For each of 13 point defects in crystals that contain selenium, the table gives defect formation energy and gap between filled and empty levels. These are PBEsol results obtained with VASP.

```
crystal      crystal structure                                                                      defect  defect formation energy (eV)  gap between filled and empty levels (eV)
Zn3Cd3SeS5                P3m1                           Zn-on-Cd antisite (site 3 of 3), cell of 36 atoms                         -0.46                                      0.55
Cd4Te2SeS                   Pm                                          Te-on-S antisite, cell of 32 atoms                          0.35                                      0.22
GaInAg2Se4                 I-4                           In-on-Ag antisite (site 2 of 2), cell of 32 atoms                          0.95                                      0.00
Se                      P3_121                                            H interstitial, cell of 28 atoms                          0.98                                      0.00
Cd4Se3S                   P3m1                                            S interstitial, cell of 33 atoms                          1.22                                      0.45
SiSnSe2S2                   C2          S vacancy, +3% biaxial strain in the (001) plane, cell of 29 atoms                          1.62                                      1.51
Zn2SeS                     R3m                                            S interstitial, cell of 29 atoms                          1.82                                      1.58
Ge3TeSeS                  P3m1                                                Se vacancy, cell of 23 atoms                          2.11                                      0.30
ZnCdSeS                   Pmm2       S vacancy, +0.75% biaxial strain in the (100) plane, cell of 31 atoms                          2.88                                      1.50
Zn2Cd4Se3S3               P3m1                        Se vacancy (next to 1 Cd and 3 Zn), cell of 35 atoms                          3.18                                      0.86
Zn6Te3Se2S                  Pm                                  Se vacancy (site 1 of 2), cell of 23 atoms                          3.35                                      1.09
ZnSe                     I-4m2  Zn interstitial, +1.2% biaxial strain in the (001) plane, cell of 33 atoms                          3.99                                      0.05
NbSe2                        –                                  Nb-on-Se antisite, sheet, cell of 36 atoms                          5.44                                      0.00
```

Defect formation energy and gap between filled and empty levels show no clear relation in this table. The highest defect formation energy belongs to the Nb-on-Se antisite in NbSe2, at 5.44 eV. The lowest belongs to the Zn-on-Cd antisite in Zn3Cd3SeS5, at -0.46 eV. All defects are neutral, and their energies are for atom exchange with the pure elements.